# A table of electron affinity, ionisation energy and minimum direct gap for films with (11-20) faces

The table below lists the electron affinity, ionisation energy and minimum direct gap of 11 films with (11-20) faces. All values were calculated with PBE0@PBE using GPAW. Before these calculations, the structures had been relaxed with another method, PBEsol.

| crystal | crystal structure | film | electron affinity (eV) | ionisation energy (eV) | minimum direct gap (eV) |
|---|---|---|---|---|---|
| Li2Ga2SeS3(11-20) | – | 8 Å, Se at the surface | 3.32 | 7.09 | 3.772 |
| Al2AsP(11-20) | R3m | 7.9 Å | 3.78 | 6.33 | 2.907 |
| RbKCl2(11-20) | R-3m | 11.3 Å | 0.83 | 7.14 | 6.316 |
| LiAgCl2(11-20) | R-3m | 5.6 Å | 2.37 | 6.91 | 4.590 |
| TlBiTeSe(11-20) | R3m | 6.5 Å | 3.73 | 5.02 | 1.435 |
| GaIn2P3(11-20) | P3m1 | 6.1 Å | 4.19 | 6.03 | 2.198 |
| LiNbO3(11-20) | R3c | 7.7 Å | 3.25 | 8.71 | 5.484 |
| BeO(11-20) | wurtzite | 8.1 Å | 0.73 | 9.06 | 8.329 |
| ZnHgSeS(11-20) | R3m | 8.1 Å | 3.90 | 6.72 | 2.817 |
| Ga2AsP(11-20) | P3m1 | 5.9 Å | 3.98 | 6.20 | 2.813 |
| RbBa2PCl2(11-20) | P-6m2 | 4.5 Å | 1.37 | 3.82 | 2.460 |

If we compare the minimum direct gap with the ionisation energy, we see a general tendency for a larger minimum direct gap to come with a higher ionisation energy. The tendency is not without exceptions. Compare Al2AsP(11-20) with ZnHgSeS(11-20): the minimum direct gap of Al2AsP(11-20), 2.907 eV, is larger than the 2.817 eV of ZnHgSeS(11-20), and yet the ionisation energy of Al2AsP(11-20), 6.33 eV, is lower than that of ZnHgSeS(11-20), 6.72 eV. On average, the minimum direct gap is 2.595 eV for the 4 crystals that contain phosphorus and 4.678 eV for the rest.